The table below lists 10 point defects in crystals that contain oxygen with their maximum atomic spin moment and gap between filled and empty levels, all calculated with r2SCAN+rVV10 in the unnamed plane-wave code. The crystal structures were not relaxed with the same method. That step had already been done with PBE.

| crystal | crystal structure | defect | max. spin moment of an atom (μB) | gap between filled and empty levels (eV) |
|---|---|---|---|---|
| ScTaO4 | C2/c | Ta vacancy, cell of 23 atoms | 1.0 | 0.00 |
| Mg2SnO4 | Imma | Al-doped, cell of 28 atoms | 0.2 | 0.00 |
| SrAg4PbO4 | C2 | N-doped, cell of 30 atoms | 0.5 | 0.73 |
| HfZnFe2O6 | R3 | O vacancy (site 2 of 2), cell of 39 atoms | 3.8 | 0.07 |
| Ba2SrZr2SnO9 | Cmmm | N-doped, cell of 30 atoms | 0.6 | 1.22 |
| LuYAl2O6 | Imm2 | Lu vacancy, cell of 39 atoms | 0.6 | 0.05 |
| SiGeO4 | P2_1/c | Cr-doped, cell of 48 atoms | 1.7 | 0.57 |
| HfO2 | P2_1/c | Bi-doped, cell of 24 atoms | 0.1 | 0.27 |
| Na2FeO4 | Cmcm | 8.33% Mg | 1.5 | 0.00 |
| HfGeO4 | I4_1/a | Bi-doped, cell of 24 atoms | 0.2 | 0.19 |

For this set of crystals, the maximum atomic spin moment and the gap between filled and empty levels vary without any clear link between them.